This page collects 10 films that contain strontium together with their work function, density of states near the Fermi level and surface energy, which we calculated with PBE using VASP 6.6.1.

| crystal | crystal structure | film | work function (eV) | DOS within 0.2 eV of the Fermi level (states/eV per atom) | surface energy (J/m²) |
|---|---|---|---|---|---|
| SrNi2As2(100) | I4/mmm | 8.3 Å | 4.00 | 0.69 | 0.76 |
| SrCu4As2(10-10) | R-3m | 4.9 Å | 3.95 | 0.60 | 0.91 |
| SrAg4As2(10-11) | R-3m | 7.9 Å | 3.76 | 0.31 | 0.84 |
| SrSi(100) | Cmcm | 9.6 Å | 3.23 | 0.63 | 0.88 |
| SrLaBi(100) | I4/mmm | 7.3 Å | 2.84 | 1.15 | 0.62 |
| SrHg(110) | CsCl type | 8.5 Å | 2.80 | 0.91 | 0.50 |
| SrSc2HfGe2(100) | I4mm | 8.5 Å | 2.60 | 1.11 | 0.82 |
| Sr2N(11-20) | R-3m | 5.8 Å | 2.30 | 0.64 | 0.62 |
| SrN2(110) | I4/mmm | 13.6 Å | 1.63 | 0.57 | 0.35 |
| Sr2CoH6(111) | Fm-3m | 4.3 Å | 1.34 | 0.42 | 0.50 |

The surface energy and the work function broadly move together here, with a higher surface energy typically paired with a larger work function. SrSi(100) and SrNi2As2(100) break the pattern: SrSi(100) has the higher surface energy of the two (0.88 J/m² versus 0.76 J/m²), and still its work function (3.23 eV) is smaller than that of SrNi2As2(100) (4.00 eV). The same happens with SrSc2HfGe2(100) and SrLaBi(100): although the surface energy of SrSc2HfGe2(100) is higher (0.82 J/m² compared with 0.62 J/m²), the work function of SrSc2HfGe2(100) is smaller, at 2.60 eV against 2.84 eV for SrLaBi(100). Of all the crystals in the table, SrCu4As2(10-10) has the highest surface energy at 0.91 J/m², while SrN2(110) has the lowest at 0.35 J/m². For the 3 crystals that contain arsenic, the surface energy averages 0.84 J/m², whereas the other crystals come to 0.61 J/m² on average.